Collected here are the density and mean nearest-neighbour distance of 10 crystals that contain carbon. None of the values is taken from experiment, since each was obtained in a MACE-MPA-0 calculation with MACE.

| crystal | structure | density (g/cm³) | mean nearest-neighbour distance (Å) |
|---|---|---|---|
| Si2CO6 | C2 | 2.8 | 1.50 |
| CaCO3 | R-3c | 2.6 | 1.52 |
| MoSi3C4 | P3m1 | 4.3 | 1.90 |
| NbCrCN | R3m | 7.3 | 2.07 |
| Ti3VC2N2 | R-3m | 5.3 | 2.11 |
| Ti5C2N3 | Immm | 5.2 | 2.12 |
| ZrVC2 | R-3m | 6.3 | 2.18 |
| Nb2RuWC4 | Pmm2 | 10.0 | 2.21 |
| Zr2CN | P3m1 | 6.8 | 2.31 |
| ThC | rock salt | 10.6 | 2.67 |

On the whole, the density is higher where the mean nearest-neighbour distance is larger, even if not every pair of crystals follows this pattern. Not all crystals follow the trend, as Ti5C2N3 and NbCrCN show. The mean nearest-neighbour distance is larger for Ti5C2N3 (2.12 Å versus 2.07 Å), but the density of Ti5C2N3, 5.2 g/cm³, is lower than that of NbCrCN, 7.3 g/cm³. A close match in mean nearest-neighbour distance between ZrVC2 and Nb2RuWC4, 2.18 Å compared with 2.21 Å, does not carry over to the density, which is 6.3 g/cm³ for the former and 10.0 g/cm³ for the latter.